**Computed maximum zone-centre phonon frequency without LO shift, density and mean nearest-neighbour distance for crystals that contain antimony**

For 7 crystals that contain antimony, the table gives the maximum zone-centre phonon frequency without LO shift, density and mean nearest-neighbour distance as calculated with PET-OMat-S in UPET.

<table>
<tr><th>crystal</th><th>max. phonon at Γ, no LO shift (cm⁻¹)</th><th>density (g/cm³)</th><th>mean nearest-neighbour distance (Å)</th></tr>
<tr><td>AlIn2SbP2 (I4mm)</td><td>297.08</td><td>5.15</td><td>2.6156</td></tr>
<tr><td>YbScSb4 (Amm2)</td><td>163.43</td><td>7.61</td><td>3.1165</td></tr>
<tr><td>CoSb3 (Im-3)</td><td>254.65</td><td>7.44</td><td>2.5405</td></tr>
<tr><td>Al4SbAs2N (Pm)</td><td>597.08</td><td>3.93</td><td>2.2269</td></tr>
<tr><td>InCu2Sb (P-6m2)</td><td>221.55</td><td>7.89</td><td>2.6136</td></tr>
<tr><td>ScGeSnSb3Te8 (Pm)</td><td>211.10</td><td>5.95</td><td>2.9209</td></tr>
<tr><td>Ga4SbP3 (Cm)</td><td>356.03</td><td>4.47</td><td>2.4118</td></tr>
</table>

Of all entries, Al4SbAs2N has the highest maximum zone-centre phonon frequency without LO shift and YbScSb4 the lowest maximum zone-centre phonon frequency without LO shift, with 597.08 cm⁻¹ and 163.43 cm⁻¹. The crystals with a higher maximum zone-centre phonon frequency without LO shift mostly have a smaller mean nearest-neighbour distance. Against this tendency, AlIn2SbP2 has a higher maximum zone-centre phonon frequency without LO shift than CoSb3 (297.08 cm⁻¹ and 254.65 cm⁻¹) and still a larger mean nearest-neighbour distance (2.6156 Å and 2.5405 Å).